Notes on band gaps in crystals of space group P2

Calculated band gaps for 15 crystals of space group P2 (LDA, GPAW 26.7.0). Before these runs the structures were relaxed with a different method, PBE. Mean atomic mass comes straight from the formula, not from the calculations.

```
crystal	mean atomic mass (u)	band gap (eV)
ZrSiGeS6	42.7	1.269
LuYTa2O8	62.8	3.990
HfSiO4	45.1	4.559
HfTa2ZnO8	61.1	3.408
HfTi3Si6Ge2	53.0	0.000
NbVWSi6	55.1	0.000
WSiGeS6	53.0	0.302
SiGe3O8	31.2	1.894
HfSi2SnO8	40.1	3.206
HfSiGeS6	52.4	1.310
HfNbVSi6	54.5	0.000
SiGeTeS3	54.1	1.602
TaNbVSi6	54.8	0.000
Y2TaNbO8	48.3	3.493
HfSiGeSnO8	43.8	2.084
```

In this table the band gap and the mean atomic mass show no clear relation. Mean band gap: 3.233 eV for the 7 crystals that contain oxygen, 0.560 eV for the rest.